**Calculated maximum atomic spin moment, maximum shift of a host atom, defect formation energy and gap between filled and empty levels for a set of point defects in crystals that contain aluminium**

For 6 point defects in crystals that contain aluminium, the maximum atomic spin moment, maximum shift of a host atom, defect formation energy and gap between filled and empty levels listed in the table are results of calculations carried out with the unnamed plane-wave code at the r2SCAN level.

<table>
<tr><th>crystal</th><th>crystal structure</th><th>defect</th><th>max. spin moment of an atom (μB)</th><th>max. shift of a host atom (Å)</th><th>defect formation energy (eV)</th><th>gap between filled and empty levels (eV)</th></tr>
<tr><td>GaAlP2</td><td>R3m</td><td>Al-on-P antisite (next to 3 Ga and 1 P), cell of 28 atoms</td><td>0.139</td><td>0.2</td><td>2.2</td><td>0.049</td></tr>
<tr><td>Al2Ga4InP7</td><td>R3m</td><td>P vacancy (site 1 of 7), cell of 41 atoms</td><td>0.099</td><td>0.8</td><td>3.6</td><td>0.000</td></tr>
<tr><td>TaNbAl2O8</td><td>Pnc2</td><td>Al-on-Nb antisite, cell of 48 atoms</td><td>0.583</td><td>0.1</td><td>4.8</td><td>0.177</td></tr>
<tr><td>Al6GaP7</td><td>Cm</td><td>P vacancy (site 1 of 7), cell of 41 atoms</td><td>0.072</td><td>0.4</td><td>4.8</td><td>0.000</td></tr>
<tr><td>Al2GaInN4</td><td>I-4</td><td>Ga vacancy, cell of 39 atoms</td><td>0.475</td><td>0.3</td><td>7.3</td><td>0.403</td></tr>
<tr><td>Ba2TaAlO6</td><td>P4/mmm</td><td>Ba vacancy, cell of 39 atoms</td><td>0.305</td><td>0.1</td><td>8.9</td><td>0.000</td></tr>
</table>

- Taken together, the entries show the gap between filled and empty levels growing with the maximum atomic spin moment in most cases, so that a larger maximum atomic spin moment mostly goes with a larger gap between filled and empty levels.
- One departure from the trend concerns the Al-on-Nb antisite in TaNbAl2O8 and the Ga vacancy in Al2GaInN4. Although the maximum atomic spin moment of the Al-on-Nb antisite in TaNbAl2O8 is larger, at 0.583 μB compared with 0.475 μB, its gap between filled and empty levels is smaller, 0.177 eV against 0.403 eV.
- Those 3 crystals in the table that contain phosphorus show a mean gap between filled and empty levels of 0.016 eV, the rest one of 0.193 eV.

Throughout, the defects are taken to be neutral, and their energies are referred to the pure elements with which atoms are exchanged.